**Table of volume per atom and minimum direct gap for crystals of two elements**

This entry collects volume per atom and minimum direct gap of 11 crystals of two elements, each obtained with vdW-DF-C09 in SIESTA.

```
crystal    structure  volume per atom (Å³)  minimum direct gap (eV)
SnO2          rutile                  12.6                     0.24
PbH2            Pnma                  15.8                     0.84
CdN2          Pna2_1                  12.0                     1.11
ZnTe     zinc blende                  29.0                     1.21
GaS           P6_3mc                  21.5                     1.59
CdP2          Pna2_1                  22.9                     1.79
SnBr2           Pnma                  29.4                     2.31
CsH        CsCl type                  25.9                     2.74
BaH2            Pnma                  17.9                     3.34
CaH2            Pnma                  11.5                     3.75
SrH2            Pnma                  14.4                     3.85
```

- The minimum direct gap ranges from 0.24 eV for SnO2 to 3.85 eV for SrH2.
- Knowing the volume per atom of a crystal here says little about its minimum direct gap.
- Going down the group in CaH2 3.75 eV, SrH2 3.85 eV, BaH2 3.34 eV, the minimum direct gap changes direction along the way.